**Crystals of space group P4/mmm: formation energy and mean nearest-neighbour distance**

The data cover 8 crystals of space group P4/mmm. For each one the table gives the formation energy and mean nearest-neighbour distance. We calculated them with r2SCAN+D3(BJ)-ATM, using the unnamed plane-wave code.

\begin{tabular}{lrr}
\hline
crystal & formation energy (eV/atom) & mean nearest-neighbour distance (Å) \\
\hline
Ba2NbAlO6 & -3.21 & 2.131 \\
K3Ta2NbO9 & -2.91 & 2.157 \\
SrCuO2 & -1.96 & 2.111 \\
Zr3NbN4 & -1.78 & 2.241 \\
SrAgO2 & -1.70 & 2.241 \\
K3Ta2NbS9 & -1.25 & 2.610 \\
K3Ta2NbSe9 & -0.93 & 2.739 \\
Pt8Si3Ge & -0.69 & 2.471 \\
\hline
\end{tabular}

The highest formation energy belongs to Pt8Si3Ge (-0.69 eV/atom). The lowest formation energy belongs to Ba2NbAlO6 (-3.21 eV/atom). The table shows a trend. Where the formation energy is higher, the mean nearest-neighbour distance is mostly larger. SrCuO2 is an exception. Its formation energy is higher than that of Ba2NbAlO6 (-1.96 eV/atom against -3.21 eV/atom). Yet its mean nearest-neighbour distance is smaller: 2.111 Å against 2.131 Å. Replacing one element by the next one down its group raises the formation energy each time: K3Ta2NbO9 -2.91 eV/atom, K3Ta2NbS9 -1.25 eV/atom, K3Ta2NbSe9 -0.93 eV/atom.